Fermi velocities for a set of crystals of space group C2/m

Here are the Fermi velocities I calculated for 8 crystals of space group C2/m, using r2SCAN as implemented in the unnamed code. I should add that the structures used here had already been relaxed with PBEsol. Unlike the other columns, the mean atomic mass was not calculated but simply taken from the formula.

```json
[
  {"crystal": "Co2NF", "mean atomic mass (u)": 38, "mean Fermi velocity (×10⁵ m/s)": 2.3},
  {"crystal": "NiPd", "mean atomic mass (u)": 83, "mean Fermi velocity (×10⁵ m/s)": 3.0},
  {"crystal": "AlCo", "mean atomic mass (u)": 43, "mean Fermi velocity (×10⁵ m/s)": 3.0},
  {"crystal": "CoNi2Rh", "mean atomic mass (u)": 70, "mean Fermi velocity (×10⁵ m/s)": 3.5},
  {"crystal": "CoRh", "mean atomic mass (u)": 81, "mean Fermi velocity (×10⁵ m/s)": 3.6},
  {"crystal": "CoPt2Rh", "mean atomic mass (u)": 138, "mean Fermi velocity (×10⁵ m/s)": 4.0},
  {"crystal": "CoRhIr2", "mean atomic mass (u)": 137, "mean Fermi velocity (×10⁵ m/s)": 4.3},
  {"crystal": "IrRu", "mean atomic mass (u)": 147, "mean Fermi velocity (×10⁵ m/s)": 6.9}
]
```

The mean atomic mass follows the Fermi velocity fairly well, in the sense that crystals whose Fermi velocity is higher mostly have a higher mean atomic mass too. Not every pair fits, though. CoNi2Rh has a Fermi velocity of 3.5 ×10⁵ m/s and NiPd one of 3.0 ×10⁵ m/s, so CoNi2Rh is the one with the higher Fermi velocity, and still its mean atomic mass of 70 u is lower than the 83 u of NiPd.